Calculated band gap, electron affinity and ionisation energy of films with (100) faces

Calculations with PBE in GPAW provide the band gap, electron affinity and ionisation energy of 10 films with (100) faces, which are set out in the table below. The crystal structures used in these calculations had previously been relaxed with PBEsol.

```json
[
  {"crystal": "GaPO4(100)", "crystal structure": "I-4", "film": "4.9 Å", "band gap (eV)": 3.084, "electron affinity (eV)": 4.712, "ionisation energy (eV)": 7.8},
  {"crystal": "ZrHfO4(100)", "crystal structure": "P2_1", "film": "5.0 Å", "band gap (eV)": 3.449, "electron affinity (eV)": 3.953, "ionisation energy (eV)": 7.4},
  {"crystal": "GaInO3(100)", "crystal structure": "C2/m", "film": "6.4 Å", "band gap (eV)": 1.955, "electron affinity (eV)": 4.882, "ionisation energy (eV)": 6.8},
  {"crystal": "VSbO4(100)", "crystal structure": "I-4m2", "film": "3.9 Å", "band gap (eV)": 2.443, "electron affinity (eV)": 4.335, "ionisation energy (eV)": 6.8},
  {"crystal": "TiO2(100)", "crystal structure": "–", "film": "12 Å, O at the surface", "band gap (eV)": 1.746, "electron affinity (eV)": 4.285, "ionisation energy (eV)": 6.0},
  {"crystal": "Al4GaP5(100)", "crystal structure": "I-4", "film": "8.6 Å", "band gap (eV)": 0.691, "electron affinity (eV)": 4.849, "ionisation energy (eV)": 5.5},
  {"crystal": "AlGa2In3P6(100)", "crystal structure": "C2", "film": "12.0 Å", "band gap (eV)": 1.300, "electron affinity (eV)": 4.002, "ionisation energy (eV)": 5.3},
  {"crystal": "In3SbP2(100)", "crystal structure": "I-4m2", "film": "4.3 Å", "band gap (eV)": 1.103, "electron affinity (eV)": 3.481, "ionisation energy (eV)": 4.6},
  {"crystal": "Ga3Sb2As(100)", "crystal structure": "I-4m2", "film": "10.6 Å", "band gap (eV)": 0.453, "electron affinity (eV)": 4.065, "ionisation energy (eV)": 4.5},
  {"crystal": "Ga2InSb3(100)", "crystal structure": "Imm2", "film": "8.8 Å", "band gap (eV)": 0.689, "electron affinity (eV)": 3.692, "ionisation energy (eV)": 4.4}
]
```

There is a general tendency for the ionisation energy to increase along with the band gap: a larger band gap usually goes together with a higher ionisation energy. ZrHfO4(100) runs against this tendency: its band gap of 3.449 eV is larger than that of GaPO4(100) (3.084 eV), yet its ionisation energy, 7.4 eV, is lower than the 7.8 eV found for GaPO4(100). For the 5 crystals that contain oxygen, the band gap averages 2.535 eV, whereas for the remaining crystals it averages 0.847 eV. The largest band gap in the table is found for ZrHfO4(100), namely 3.449 eV, and the smallest for Ga3Sb2As(100), namely 0.453 eV.